### Crystals that contain silicon: effective hole mass and formation energy

For 16 crystals that contain silicon, the effective hole mass and formation energy were calculated with LDA using SIESTA, and the results are collected in the table below.

| crystal | structure | hole mass (mₑ) | formation energy (eV/atom) |
|---|---|---|---|
| ZnSiSbAs | I2_12_12_1 | 0.093 | 0.04 |
| SiC | P3m1 | 0.591 | 0.46 |
| TiSi3C4 | P3m1 | 0.592 | -0.18 |
| VCoSi | half-Heusler | 0.635 | -0.65 |
| MgSi2O4 | Imma | 0.641 | -2.62 |
| SiC | P-6m2 | 0.667 | -0.10 |
| Ti2Pt2SiGe | P-4m2 | 0.708 | -0.93 |
| TiSi2C3 | P6_3mc | 0.744 | -0.14 |
| Ti2PdPtSiGe | Pmm2 | 0.774 | -0.81 |
| NaSiGeN3 | Cm | 1.570 | -1.08 |
| NaLiSi2Ge2N6 | Cm | 1.619 | -1.11 |
| SiSe2 | Fdd2 | 1.776 | -0.37 |
| Li2CdSiO4 | Pmn2_1 | 1.843 | -2.49 |
| Mg4Si2GeSnN8 | P1 | 1.880 | -1.26 |
| SiS2O6 | P2_1/c | 2.371 | -1.85 |
| K8SiSn3O12 | Pm | 3.415 | -2.07 |

There is a general tendency for the formation energy to be lower where the effective hole mass is larger, although the pattern is not strict. An exception is SiSe2 compared with MgSi2O4: although the effective hole mass of SiSe2 is larger (1.776 mₑ against 0.641 mₑ), its formation energy is higher (-0.37 eV/atom against -2.62 eV/atom). At 3.415 mₑ, the effective hole mass of K8SiSn3O12 exceeds that of every other entry, and at 0.093 mₑ, the effective hole mass of ZnSiSbAs is below all the rest. Among the crystals that contain oxygen, 4 in all, the mean effective hole mass comes to 2.067 mₑ, whereas the other entries give a mean of 0.971 mₑ. The formation energies of VCoSi and MgSi2O4, at -0.65 eV/atom and -2.62 eV/atom, are well apart, even though their effective hole masses are nearly equal at 0.635 mₑ and 0.641 mₑ.